Computed band gap, volume per atom and density for crystals that contain selenium

The table that follows gathers 14 crystals that contain selenium together with their band gap, volume per atom and density. The values are not measured but calculated, with r2SCAN as implemented in VASP 6.6.1. The mean atomic mass is derived from the formula of each crystal and not from the calculations.

\begin{tabular}{lrrrr}
\hline
crystal & band gap (eV) & volume per atom (Å³) & density (g/cm³) & mean atomic mass (u) \\
\hline
Pb2TeSe (P3m1) & 1.3 & 40.259 & 6.403 & 155.2 \\
Hg3Pb2Te4Se (Imm2) & 0.8 & 36.931 & 7.219 & 160.6 \\
GeBi2Te3Se (Imm2) & 0.2 & 33.435 & 6.757 & 136.1 \\
BaZrSe3 (P6\_3/mmc) & 0.0 & 28.976 & 5.335 & 93.1 \\
KGaSe2 (I-42d) & 2.3 & 28.848 & 3.839 & 66.7 \\
MgCd3Se4 (P-43m) & 1.6 & 28.191 & 4.988 & 84.7 \\
Ge4SnTe4Se (Cm) & 0.6 & 28.119 & 5.897 & 99.9 \\
MgCd2Se3 (P3m1) & 1.5 & 27.985 & 4.807 & 81.0 \\
HfWTe2Se2 (P2/m) & 0.0 & 26.407 & 8.127 & 129.2 \\
Sn3Se2S (Immm) & 0.0 & 26.159 & 5.778 & 91.0 \\
NaInSe2 (R-3m) & 1.5 & 24.022 & 5.111 & 73.9 \\
Cd2SnSe2S (I4mm) & 0.0 & 23.594 & 6.258 & 88.9 \\
V3MoSe8 (C2/m) & 0.0 & 19.980 & 6.099 & 73.4 \\
TaSeO (Cmmm) & 0.0 & 16.545 & 9.231 & 92.0 \\
\hline
\end{tabular}

Looking down the table, I see that the crystals with a higher density mostly show a higher mean atomic mass too. Consider TaSeO and Pb2TeSe. The density is 9.231 g/cm³ for TaSeO and 6.403 g/cm³ for Pb2TeSe, so TaSeO has the higher density. Its mean atomic mass, however, is lower: 92.0 u, as against 155.2 u. Comparing Pb2TeSe with TaSeO, the heavier atoms of Pb2TeSe are outweighed by the larger space they fill. With a volume per atom of 40.259 Å³ against 16.545 Å³, Pb2TeSe ends up as the less dense crystal. The density ranges from 3.839 g/cm³ for KGaSe2 to 9.231 g/cm³ for TaSeO.